This table lists the band gap and electron affinity of 9 films that contain antimony. All values were calculated with r2SCAN in the unnamed code. Before these calculations, all structures had been relaxed with PBE.

```
crystal             crystal structure                     film  band gap (eV)  electron affinity (eV)
CaZn2Sb2(10-11)                     –  14 Å, Zn at the surface           0.62                     3.5
KSbO3(11-20)                      R-3                    8.2 Å           2.70                     3.8
Al3InSb2P2(010)                    Cm                    6.3 Å           0.58                     4.8
GaIn2Sb2As(010)                    Cm                    4.5 Å           1.41                     3.7
GaIn4Sb5(11-20)                   R3m                    7.0 Å           0.48                     4.3
Al2Ga2InSb5(11-20)                R3m                    8.9 Å           0.98                     3.9
Na6BiSb(11-20)                  P-6m2                   13.6 Å           0.37                     3.2
Al2Ga2SbAs3(11-20)                R3m                    6.2 Å           0.50                     4.8
BiSbSe3(100)                     Pnma                    5.8 Å           1.18                     4.4
```

Within this set, there is no clear link between electron affinity and band gap.